The formation energy and lattice parameter a in the following table are calculated values. They were obtained with PET-OMAD-S in UPET for 13 crystals of space group I4_1/amd that contain nitrogen. Keep in mind that the mean atomic mass is given by the formula. It is not an output of the calculations.

\begin{tabular}{lrrr}
\hline
crystal & formation energy (eV/atom) & a (Å) & mean atomic mass (u) \\
\hline
BaLi4N2 & -0.456 & 3.8163 & 27.59 \\
Ru2N & 0.419 & 4.0277 & 72.05 \\
W2N & -0.198 & 4.2406 & 127.23 \\
TiTaN2 & -1.563 & 4.2967 & 64.21 \\
TiNbN2 & -1.574 & 4.3029 & 42.20 \\
NbSiN2 & -0.551 & 4.3074 & 37.25 \\
ScAlN2 & -1.623 & 4.3526 & 24.99 \\
Ta2N & -0.977 & 4.3531 & 125.30 \\
ScGaN2 & -1.091 & 4.4507 & 35.67 \\
ZrNbN2 & -1.574 & 4.4693 & 53.04 \\
ZrHfN2 & -1.961 & 4.5229 & 74.43 \\
ScInN2 & -0.913 & 4.5870 & 46.95 \\
CaHfN2 & -1.647 & 4.6201 & 61.65 \\
\hline
\end{tabular}

If you compare the lattice parameter a and the formation energy column, you will see that a larger lattice parameter a mostly goes with a lower formation energy. One exception is ScInN2, whose lattice parameter a of 4.5870 Å is larger than the 4.3526 Å of ScAlN2, whilst its formation energy, −0.913 eV/atom, is higher than −1.623 eV/atom. The lattice parameter a is practically the same for TiNbN2 (4.3029 Å) and for NbSiN2 (4.3074 Å). Even so, the formation energy of TiNbN2 is −1.574 eV/atom and that of NbSiN2 is −0.551 eV/atom. The lattice parameter a ranges from 3.8163 Å for BaLi4N2 to 4.6201 Å for CaHfN2. Look at the series ScAlN2 4.3526 Å, ScGaN2 4.4507 Å, ScInN2 4.5870 Å. One element goes down its group from left to right, and the lattice parameter a increases every time.